This table covers 12 crystals that contain silicon. Its columns show the longitudinal speed of sound, volume per atom and shear modulus. Each value is the result of a calculation with optB88-vdW, done in CP2K 2026.2.

| crystal | structure | longitudinal speed of sound (km/s) | volume per atom (Å³) | shear modulus (GPa) |
|---|---|---|---|---|
| HgSiPN | P3m1 | 4.7 | 17.8 | 40 |
| LiInSi | half-Heusler | 5.0 | 20.9 | 39 |
| RuSi | CsCl type | 6.6 | 12.9 | 92 |
| SiSnC2 | P-4m2 | 7.8 | 13.3 | 127 |
| AuSi | NiAs type | 3.5 | 18.6 | 15 |
| HgSiBiN | P3m1 | 2.8 | 24.1 | 9 |
| CoSi2 | fluorite | 7.0 | 12.9 | 59 |
| Si2Ge3Sn | Imm2 | 5.2 | 24.5 | 45 |
| SiSn | zinc blende | 4.9 | 28.4 | 38 |
| ZnSiN2 | P3m1 | 7.8 | 10.8 | 90 |
| TaSi | rock salt | 5.0 | 17.2 | 73 |
| ZrSiTe | P4/nmm | 4.2 | 23.2 | 39 |

In most cases, the crystal with the higher shear modulus also has the higher longitudinal speed of sound. The tendency does not hold for HgSiPN and LiInSi. With 40 GPa against 39 GPa, HgSiPN has the higher shear modulus, but with 4.7 km/s against 5.0 km/s, its longitudinal speed of sound is lower.